We calculated the change in volume per atom, distance to the site's neighbours and maximum gap near the Fermi level of 21 point defects in crystals that contain oxygen with PBE+D3(BJ), running the calculations in VASP. The table gathers the results.

```
crystal	crystal structure	defect	change in volume (%)	mean distance to neighbours (Å)	max. gap near the Fermi level (eV)
LuIO	P4/nmm	Br-doped, cell of 24 atoms	-1.146	3.6739	3.304
YIO	P4/nmm	S-doped, cell of 24 atoms	-1.716	3.6423	3.194
SrH4O3	Pmc2_1	Y-doped, cell of 32 atoms	-0.571	2.7744	4.181
HgO	P3_221	Cl-doped, −0.75% biaxial strain in the (0001) plane, cell of 24 atoms	1.999	2.5349	0.561
NaInO2	R-3m	14.3% Pb	5.183	2.5109	1.808
Ti2CO2	I-4m2	P-doped, cell of 25 atoms	-0.199	2.5017	0.919
PtO2	CdI2 type	Br-doped, cell of 27 atoms	11.558	2.4660	0.734
SnO	Pmn2_1	12.5% F, −0.5% biaxial strain in the (010) plane	-0.487	2.3798	1.139
ZnSn2O3	P2_1/m	Cd-doped, cell of 24 atoms	-1.813	2.3258	0.723
Na2O	antifluorite	Li-doped, cell of 48 atoms	-1.273	2.2522	2.138
ZnPb3O4	P4mm	8.33% In	-0.757	2.2085	0.771
ZrO2	CdI2 type	8.33% N	0.044	2.1765	2.500
LiHO	P4/nmm	Mn-doped, −1% biaxial strain in the (001) plane, cell of 24 atoms	0.731	2.0618	1.936
CdH2O2	P-3m1	Ga-doped, cell of 45 atoms	-0.305	2.0356	1.634
NiO2	P-3m1	Au-doped, −0.5% biaxial strain in the (0001) plane, cell of 27 atoms	0.278	2.0048	0.853
SbPO4	P2_1/m	Sn-doped, cell of 24 atoms	4.554	1.9915	1.694
Hg2SiO4	Fddd	Ga-doped, cell of 28 atoms	-0.434	1.8663	0.949
AlHO2	Cmc2_1	12.5% Si, +0.8% biaxial strain in the (010) plane	3.124	1.8388	4.992
CrO3	Ama2	12.5% V	-0.731	1.7337	1.347
V2O5	Pmmn	10% N	-2.263	1.6816	0.391
H2O	I4_1/amd	6.25% N	-0.712	1.0413	4.745
```

It is worth checking whether distance to the site's neighbours and maximum gap near the Fermi level are related. In this table they show no clear connection. The 5 crystals that contain hydrogen have a mean maximum gap near the Fermi level of 3.498 eV. For the others the mean is 1.439 eV.